## Computed net spin moment per atom, degree of spin polarisation near the Fermi level and Fermi velocity for crystals that contain aluminium

This table gives calculated values, not measured ones: the net spin moment per atom, degree of spin polarisation near the Fermi level and Fermi velocity of 7 crystals that contain aluminium, obtained with LDA in CP2K. Before these calculations, we relax all crystal structures with PBEsol.

```
crystal,net moment per atom (μB),degree of spin polarisation (%),mean Fermi velocity (×10⁵ m/s)
AlFeCo2 (Heusler),1.24,50,5.92
AlFe3 (Fm-3m),1.52,53,2.63
AlFe2Sn (Heusler),0.10,39,2.78
CrAlCo2 (Heusler),0.75,98,1.22
AlFeCoNi (P4mm),1.14,58,2.48
MnAl2Cu (P4/mmm),0.55,6,4.58
AlFe3 (Cu3Au type),1.73,48,3.12
```

- The Fermi velocity ranges from 1.22 ×10⁵ m/s for CrAlCo2 to 5.92 ×10⁵ m/s for AlFeCo2.
- In general, the degree of spin polarisation near the Fermi level falls as the Fermi velocity rises, although not in every case.
- Counter to this tendency, the degree of spin polarisation near the Fermi level of AlFeCo2 (50 %) is higher than that of AlFe2Sn (39 %), even though the Fermi velocity of AlFeCo2 is higher (5.92 ×10⁵ m/s vs 2.78 ×10⁵ m/s).